# Mean nearest-neighbour distance and maximum zone-centre phonon frequency without LO shift of crystals of space group Cmcm

For 17 crystals of space group Cmcm, we calculated the mean nearest-neighbour distance and maximum zone-centre phonon frequency without LO shift with MACE-MPA-0, using MACE 0.3.16. The results are collected in the table below.

| crystal | mean nearest-neighbour distance (Å) | max. phonon at Γ, no LO shift (cm⁻¹) |
|---|---|---|
| YMgGe | 2.8782 | 272.8 |
| InCd2P | 2.7955 | 235.3 |
| Li2AgSb | 2.7849 | 347.5 |
| Ti2Ta | 2.7776 | 178.4 |
| InCd2C | 2.4547 | 448.7 |
| AlNi | 2.3949 | 384.7 |
| TaSbS5 | 2.3775 | 412.8 |
| Mo3B | 2.3283 | 450.9 |
| BaPdS2O | 2.2147 | 407.5 |
| CaCoSO | 2.2030 | 337.5 |
| CaTi2PbO6 | 2.0948 | 767.2 |
| MgSb2O5 | 2.0595 | 611.0 |
| CaNiO2 | 2.0149 | 544.2 |
| Na2TeO4 | 1.9843 | 771.8 |
| Li2TeO4 | 1.8938 | 747.5 |
| MgVO3 | 1.8579 | 939.3 |
| FeAsO4 | 1.7596 | 812.9 |

As a rule, the maximum zone-centre phonon frequency without LO shift tends to be lower where the mean nearest-neighbour distance is larger. Compare InCd2C and CaCoSO: InCd2C has a larger mean nearest-neighbour distance, 2.4547 Å against 2.2030 Å, and still its maximum zone-centre phonon frequency without LO shift of 448.7 cm⁻¹ is higher than the 337.5 cm⁻¹ of CaCoSO. Of all entries, YMgGe has the largest mean nearest-neighbour distance (2.8782 Å), while FeAsO4 has the smallest (1.7596 Å).